**Crystals of space group Cm: effective hole mass and minimum direct gap**

The table lists effective hole mass and minimum direct gap for 9 crystals of space group Cm. All values were calculated at the LDA level with VASP. Structure relaxation was done separately, with r2SCAN+D3(BJ).

| crystal | hole mass (mₑ) | minimum direct gap (eV) |
|---|---|---|
| Mo2TeS3 | 1.00 | 1.230 |
| BiSbTe2Se | 0.33 | 0.396 |
| Sn2SeS3 | 0.78 | 0.757 |
| In8Se5S3 | 0.14 | 0.394 |
| In3TeSeS | 0.18 | 0.364 |
| NbReMoS6 | 0.86 | 1.020 |
| Ga4TeSe3 | 0.19 | 0.529 |
| WMoSeS3 | 0.77 | 1.568 |
| Al8Se5S3 | 0.53 | 1.340 |

A larger effective hole mass mostly goes with a larger minimum direct gap here. The tendency does not hold for Mo2TeS3 compared with WMoSeS3. Mo2TeS3 has the larger effective hole mass, 1.00 mₑ against 0.77 mₑ. Its minimum direct gap of 1.230 eV is still smaller than the 1.568 eV of WMoSeS3.

Likewise, Sn2SeS3 and Al8Se5S3 do not follow the tendency. The effective hole mass is larger for Sn2SeS3 (0.78 mₑ) than for Al8Se5S3 (0.53 mₑ). The minimum direct gap of Sn2SeS3 is nonetheless smaller (0.757 eV vs. 1.340 eV). The 3 crystals that contain molybdenum have a mean effective hole mass of 0.88 mₑ. The others average 0.36 mₑ. Mo2TeS3 has the largest effective hole mass here (1.00 mₑ). In8Se5S3 has the smallest (0.14 mₑ). Sn2SeS3 has an effective hole mass of 0.78 mₑ and WMoSeS3 one of 0.77 mₑ. Their minimum direct gap values, 0.757 eV and 1.568 eV, lie well apart.

Calculations of this kind do not show whether all of these crystals can be made. Some of them exist only on paper.